## Volume per atom, formation energy and maximum zone-centre phonon frequency without LO shift for a set of crystals of space group I-4m2

Calculations with PBEsol in VASP 6.6.1 give the volume per atom, formation energy and maximum zone-centre phonon frequency without LO shift of the 11 crystals of space group I-4m2 listed here.

```
crystal,volume per atom (Å³),formation energy (eV/atom),"max. phonon at Γ, no LO shift (cm⁻¹)"
Si2PbC3,12.5,0.444,747
Ga3Sb2As,26.6,-0.157,238
Ga2InSbP2,24.5,-0.191,329
CdSn4S5,30.0,-0.216,264
GaIn2As2P,25.4,-0.222,311
MgHg2Te3,34.2,-0.357,254
Be2Hg3Se4S,22.9,-0.384,496
Zn5Se4S,21.7,-0.689,300
HfGeO4,12.2,-2.621,740
HfTiSi2O8,10.2,-3.104,1055
Zr2TiSiO8,11.6,-3.257,948
```

Crystals with a higher maximum zone-centre phonon frequency without LO shift tend to have a smaller volume per atom. Ga2InSbP2 and Zn5Se4S go against this tendency. The maximum zone-centre phonon frequency without LO shift of Ga2InSbP2 is higher (329 cm⁻¹ against 300 cm⁻¹), while its volume per atom is larger: 24.5 Å³ against 21.7 Å³.